## Calculated formation energy, volume per atom and density for crystals that contain gallium

This entry lists 11 crystals that contain gallium together with their formation energy, volume per atom and density, which I obtained from MACE-MPA-0 calculations in MACE. Unlike the other columns, the mean atomic mass needs no calculation, since the formula fixes it.

```
crystal              formation energy (eV/atom)  mean atomic mass (u)  volume per atom (Å³)  density (g/cm³)
Lu3GaO6 (R3)                            −3.3225                    69                 12.65             9.06
TaNb3Ga4O16 (I-42m)                     −2.4260                    41                 12.66             5.43
Ga2O3 (Pbcn)                            −1.9390                    37                  9.71             6.41
GaHO2 (Pnma)                            −1.7281                    26                  8.53             5.00
ScAlGa2N4 (P4mm)                        −0.7510                    33                 10.04             5.53
Hf2GaPt (Pmmm)                          −0.6798                   155                 18.20            14.18
EuAl2GaAs (P3m1)                        −0.4314                    70                 22.87             5.09
AlGa3SbAs3 (Cm)                         −0.3166                    73                 24.97             4.84
Ga2In4AsP5 (Cm)                         −0.2876                    69                 25.17             4.56
Ga5As2P2N (R3m)                         −0.2613                    57                 20.06             4.76
Ga3BAs4 (P3m1)                          −0.1002                    65                 21.37             5.05
```

As a rule, a larger volume per atom goes with a higher formation energy in this table. An exception I find is Lu3GaO6, whose volume per atom (12.65 Å³) is larger than that of GaHO2 (8.53 Å³) while its formation energy (−3.3225 eV/atom) is lower than that of GaHO2 (−1.7281 eV/atom). I get a mean formation energy of −2.3539 eV/atom for the 4 crystals that contain oxygen and −0.4040 eV/atom for the remaining ones.